Values of distance to the site's neighbours, substitution energy and gap between filled and empty levels for 9 barium-doped crystals that contain oxygen. They were calculated in the unnamed plane-wave code with r2SCAN.

\begin{tabular}{lrrrrr}
\hline
crystal & crystal structure & defect & mean distance to neighbours (Å) & substitution energy (eV) & gap between filled and empty levels (eV) \\
\hline
KNbO3 & Amm2 & Ba-doped, cell of 30 atoms & 2.820 & -2.13 & 0.0 \\
LaN3O6 & R3m & Ba-doped, cell of 50 atoms & 2.814 & 2.95 & 0.0 \\
KPd2O3 & R-3m & Ba-doped, cell of 48 atoms & 2.692 & -1.82 & 0.0 \\
KCaCO3F & P-6m2 & Ba-doped, cell of 28 atoms & 2.757 & 0.82 & 0.0 \\
LaTaO4 & Cmc2\_1 & Ba-doped, cell of 24 atoms & 2.810 & 4.10 & 0.4 \\
SrSiO3 & cubic perovskite & Ba-doped, cell of 40 atoms & 2.643 & 1.52 & 3.6 \\
MgO2 & Pa-3 & Ba-doped, cell of 48 atoms & 2.539 & 1.85 & 4.0 \\
ZrO2 & P4\_2/nmc & Ba-doped, cell of 48 atoms & 2.582 & 6.94 & 4.3 \\
CaWO4 & I4\_1/a & Ba-doped, cell of 24 atoms & 2.649 & 0.66 & 4.7 \\
\hline
\end{tabular}

- The mean gap between filled and empty levels is 0.0 eV over the 3 crystals that contain potassium. Over the others it is 2.8 eV.
- Gap between filled and empty levels and distance to the site's neighbours tend to move in opposite directions. Where the gap between filled and empty levels is larger, the distance to the site's neighbours is mostly smaller.
- An example that breaks the trend is Ba-doped LaTaO4, whose gap between filled and empty levels of 0.4 eV is larger than the 0.0 eV of Ba-doped KPd2O3, but whose distance to the site's neighbours of 2.810 Å is larger than the 2.692 Å of Ba-doped KPd2O3.

The defects are neutral. Their energies are for atoms exchanged with the pure elements.